## Calculated volume per atom and maximum atomic spin moment for crystals that contain rhodium

The table lists the volume per atom and maximum atomic spin moment of 12 crystals that contain rhodium, calculated with r2SCAN in the unnamed code.

```
crystal	structure	volume per atom (Å³)	max. spin moment of an atom (μB)
ErRh3C	Pm-3m	14.1	2.9
VRh	CsCl type	13.9	1.6
MnRhP4	P2/m	13.8	0.6
MnRh2Ge	Heusler	13.7	3.9
Ni2Rh7	P-31m	13.2	0.9
MnGaNiRh	Pmmm	13.0	3.9
MnAlNiRh	Pmmm	12.9	3.9
MnZnNiRh	Pmmm	12.9	3.9
Co3PtRh2	Cm	12.8	2.2
Co6PtRh4Ir	P1	12.8	2.2
Fe4Co3Rh	P4/mmm	12.0	3.2
Co5RhMo2	Amm2	11.9	1.1
```

A mean maximum atomic spin moment of 3.2 μB is found for the 5 crystals that contain manganese, against 2.0 μB for the rest. No clear relation between maximum atomic spin moment and volume per atom is apparent in this table.